Computed substitution energy and change in volume per atom of point defects in crystals that contain indium

The table below lists the substitution energy and change in volume per atom of 19 point defects in crystals that contain indium, calculated with PET-OMat-S in UPET 0.3.1.

```
crystal      crystal structure                      defect  substitution energy (eV)  change in volume (%)
AlInO3                     R32  Cd-doped, cell of 40 atoms                       2.1                 0.745
Ga2InBP4                  P3m1  Cd-doped, cell of 32 atoms                       0.5                -0.733
In4As3P                    R3m   C-doped, cell of 32 atoms                       3.1                -3.518
Ga2In6As7P                  Pm  Se-doped, cell of 32 atoms                      -0.5                 0.695
LuInAu2                Heusler  Zn-doped, cell of 32 atoms                       0.9                -0.082
Al6InSb7                   R3m  Ga-doped, cell of 56 atoms                      -0.2                -0.740
In2CoAu2                  P3m1  Ga-doped, cell of 30 atoms                       0.4                -0.069
In2S3                     R-3c  Ti-doped, cell of 40 atoms                      -1.8                -0.932
In6SbAs2P3                P31m  Fe-doped, cell of 36 atoms                       1.4                -1.832
Ti2InN                P6_3/mmc  Hf-doped, cell of 32 atoms                       0.2                 1.148
In7Pt3                   Im-3m  Cd-doped, cell of 40 atoms                       0.2                -0.105
Ga2InN3                     Cm  Al-doped, cell of 24 atoms                      -2.9                -3.397
ScInO3                     R3c  Sn-doped, cell of 40 atoms                       0.2                -0.395
InGaZnO4                   R3m  Pb-doped, cell of 28 atoms                       3.7                 4.843
InN                   wurtzite  Ag-doped, cell of 36 atoms                       3.9                 0.150
AlGa2In2Sb5                R3m  Cd-doped, cell of 40 atoms                       0.4                 0.641
GaIn3O6                     R3  Zr-doped, cell of 40 atoms                      -4.7                 0.378
AlInAsP                   Pmm2  Mg-doped, cell of 32 atoms                       0.3                 1.159
Sc3InB                   Pm-3m   N-doped, cell of 35 atoms                      -4.1                -2.072
```

Of the crystals in the table, Pb-doped InGaZnO4 has the largest change in volume per atom, at 4.843 %, and C-doped In4As3P has the smallest, at -3.518 %. Within this table there is no discernible connection between the substitution energy and the change in volume per atom. Averaged over the 4 crystals that contain oxygen, the change in volume per atom is 1.393 %, against -0.646 % for the rest.

All defects are treated as neutral, with energies given for atoms exchanged with the pure elements.